**Results for the lattice parameter a and band gap of crystals of space group P3m1 that contain arsenic**

The table lists the lattice parameter a and band gap of 11 crystals of space group P3m1 that contain arsenic, calculated with r2SCAN+D3(BJ) in GPAW.

\begin{tabular}{lrr}
\hline
crystal & a (Å) & band gap (eV) \\
\hline
AlIn2Sb2As & 4.4164 & 0.00 \\
Al3Sb2As & 4.2322 & 0.93 \\
Bi5AsTe5Se4 & 4.2217 & 0.25 \\
In2AsP & 4.2117 & 0.62 \\
In2BSb2As & 4.1865 & 0.00 \\
Ga3AlAs4 & 3.9862 & 1.18 \\
Al3InAs2P2 & 3.9856 & 1.25 \\
SnAsBr & 3.9850 & 0.57 \\
Al2AsP & 3.9209 & 2.07 \\
Al3GaAs2P2 & 3.9192 & 1.73 \\
Ga3AsP2 & 3.9039 & 1.69 \\
\hline
\end{tabular}

Among these crystals, the lattice parameter a was largest for AlIn2Sb2As, with 4.4164 Å, and smallest for Ga3AsP2, with 3.9039 Å. Crystals with a larger band gap mostly showed a smaller lattice parameter a. Against this tendency, the band gap of Al3Sb2As (0.93 eV) exceeded that of In2BSb2As (0.00 eV), while the lattice parameter a of Al3Sb2As, at 4.2322 Å, was larger than that of In2BSb2As, at 4.1865 Å. Ga3AlAs4 and SnAsBr formed a further exception: the band gap of Ga3AlAs4 was larger (1.18 eV against 0.57 eV), whereas its lattice parameter a was larger (3.9862 Å against 3.9850 Å). Averaged over the 3 crystals that contain antimony, the lattice parameter a was 4.2784 Å. The remaining crystals averaged 4.0168 Å.